I ran PBE calculations in the unnamed plane-wave code on 9 crystals of space group Pm to get their density and volume per atom. The table gives the results. The mean atomic mass is determined by the formula and is not a computed result.

| crystal | density (g/cm³) | volume per atom (Å³) | mean atomic mass (u) |
|---|---|---|---|
| BiTe | 6.61 | 42.29 | 168.29 |
| In5Sb3As2 | 6.73 | 26.89 | 108.92 |
| In8H | 6.71 | 25.27 | 102.17 |
| NbP | 6.43 | 16.00 | 61.94 |
| MoS2 | 4.17 | 21.25 | 53.36 |
| Al3TlP4 | 3.78 | 22.49 | 51.15 |
| Si7C | 2.47 | 17.54 | 26.08 |
| MgH2 | 1.20 | 12.17 | 8.77 |
| LiBH3 | 0.92 | 7.52 | 4.15 |

- The volume per atom ranges from 7.52 Å³ for LiBH3 to 42.29 Å³ for BiTe.
- Crystals with a larger volume per atom mostly have a higher mean atomic mass as well, though not without exceptions.
- Al3TlP4 does not fit this: its volume per atom is larger than that of NbP (22.49 Å³ against 16.00 Å³), yet its mean atomic mass is lower (51.15 u against 61.94 u).
- I get a mean volume per atom of 14.99 Å³ for the 3 crystals that contain hydrogen and 24.41 Å³ for the remaining ones.